Below are density of states near the Fermi level, formation energy and Fermi velocity for 18 crystals of space group I4/mmm. The values come from PBE calculations run in Quantum ESPRESSO 7.5.

| crystal | DOS within 0.2 eV of the Fermi level (states/eV per atom) | formation energy (eV/atom) | mean Fermi velocity (×10⁵ m/s) |
|---|---|---|---|
| WGe2 | 0.30 | 0.07 | 4.57 |
| Ni2Cu | 1.44 | 0.03 | 2.22 |
| TaNbRu2 | 1.09 | -0.26 | 4.07 |
| CuPt2 | 1.21 | -0.09 | 3.51 |
| Pd2Si | 0.42 | -0.61 | 7.17 |
| Co2Au | 0.86 | 0.16 | 3.51 |
| ZnCu2 | 0.30 | -0.05 | 10.82 |
| FePd3 | 0.71 | -0.11 | 3.06 |
| Cu2Rh | 1.09 | 0.07 | 3.15 |
| WAs2 | 0.79 | 0.23 | 4.78 |
| Pt2Si | 0.25 | -0.71 | 10.46 |
| MgN2 | 0.53 | 0.27 | 4.08 |
| CoCu2 | 0.82 | 0.13 | 3.58 |
| Ti2Cd | 0.67 | -0.08 | 2.68 |
| GaCu2 | 0.27 | -0.06 | 10.47 |
| Al3Cu | 0.34 | -0.05 | 12.79 |
| Ti2Pd | 0.66 | -0.45 | 4.05 |
| Ni2Si | 0.45 | -0.39 | 5.98 |

Sorting by density of states near the Fermi level brings out an inverse trend. A higher density of states near the Fermi level generally means a lower Fermi velocity. Against the trend, TaNbRu2 has a higher density of states near the Fermi level than Ti2Cd, 1.09 states/eV per atom against 0.67 states/eV per atom, and a Fermi velocity that is higher, 4.07 ×10⁵ m/s against 2.68 ×10⁵ m/s. Of all entries, Al3Cu shows the highest Fermi velocity (12.79 ×10⁵ m/s) and Ni2Cu the lowest (2.22 ×10⁵ m/s).